**Band gap, density and mean nearest-neighbour distance: values for crystals that contain nitrogen**

Listed here are 11 crystals that contain nitrogen with their band gap, density and mean nearest-neighbour distance. The values were calculated with LDA, using CP2K.

```
crystal    structure  band gap (eV)  density (g/cm³)  mean nearest-neighbour distance (Å)
VN           WC type           0.00             6.59                                2.028
TiN        rock salt           0.00             5.66                                2.086
TiIN            Pmmn           0.00             5.24                                2.248
AlIn2N3         P3m1           0.44             6.11                                2.004
Y2ScInN4        C2/m           0.83             6.40                                2.299
AlGa4InN6       P3m1           0.95             5.98                                1.937
Ga5InN6           Cm           1.33             6.40                                1.949
YScGa2N4        P2/m           1.34             6.31                                2.173
YAl2N3        Cmc2_1           2.13             4.26                                1.928
Al3InN4         Pmm2           2.19             4.63                                1.906
Al3BN4         P-43m           3.30             3.42                                1.721
```

On the whole, the mean nearest-neighbour distance is smaller where the band gap is larger. One exception is Y2ScInN4: its band gap of 0.83 eV is larger than the 0.00 eV of VN, but its mean nearest-neighbour distance, 2.299 Å, is larger than that of VN, 2.028 Å. Of the crystals listed, Y2ScInN4 has the largest mean nearest-neighbour distance, at 2.299 Å, and Al3BN4 the smallest, at 1.721 Å. With LDA, calculated band gaps are generally smaller than those measured.